Calculated maximum atomic spin moment and volume per atom for crystals of space group P4/nmm

Below are the maximum atomic spin moment and volume per atom of 8 crystals of space group P4/nmm. The calculations used PBEsol as implemented in GPAW.

```
crystal  max. spin moment of an atom (μB)  volume per atom (Å³)
KMnSb                                 3.6                27.337
CaMnSi                                1.9                19.169
KMnP                                  2.5                25.841
MnPbAsF                               3.2                18.243
KMnAs                                 3.4                23.227
YFeAsO                                0.3                14.890
KMnBi                                 3.7                29.310
MnCdBi2                               3.4                23.638
```

The maximum atomic spin moment is largest for KMnBi, at 3.7 μB, and smallest for YFeAsO, at 0.3 μB. Crystals with a larger volume per atom mostly have a larger maximum atomic spin moment as well.

KMnP and KMnAs go against this tendency. KMnP has the larger volume per atom (25.841 Å³ against 23.227 Å³), yet its maximum atomic spin moment is smaller: 2.5 μB against 3.4 μB. The maximum atomic spin moment increases at every step of the series KMnP 2.5 μB, KMnAs 3.4 μB, KMnSb 3.6 μB, KMnBi 3.7 μB, where only one element changes down a group.